Listed below are 11 crystals of space group R-3m that contain carbon with their elastic constant C33, elastic constant C12 and formation energy. All values were computed with PET-OMat-S using UPET 0.3.1.

| crystal | C33 (GPa) | C12 (GPa) | formation energy (eV/atom) |
|---|---|---|---|
| SrP2C | 40.23 | 20.96 | −0.1207 |
| Zr5Al2C3 | 249.31 | 76.45 | −0.7623 |
| Zr5Si2C3 | 270.80 | 89.94 | −0.8424 |
| YNbC2 | 356.01 | 101.33 | −0.4642 |
| ZrAlC2 | 267.14 | 105.38 | −0.0706 |
| NbAlC2 | 417.73 | 111.63 | −0.0364 |
| ScTaC2 | 426.79 | 113.66 | −0.7361 |
| Nb2SiC | 207.40 | 121.75 | −0.4134 |
| Hf3TaC4 | 465.49 | 122.58 | −0.9468 |
| HfCr4C5 | 356.72 | 137.53 | −0.0297 |
| Ta4NbC5 | 493.10 | 181.37 | −0.6178 |

The formation energy and the elastic constant C33 show no evident connection here. HfCr4C5 shows the highest formation energy of the set, −0.0297 eV/atom, and Hf3TaC4 the lowest, −0.9468 eV/atom. Averaged over the 3 crystals that contain tantalum, the formation energy is −0.7669 eV/atom. The remaining crystals average −0.3425 eV/atom.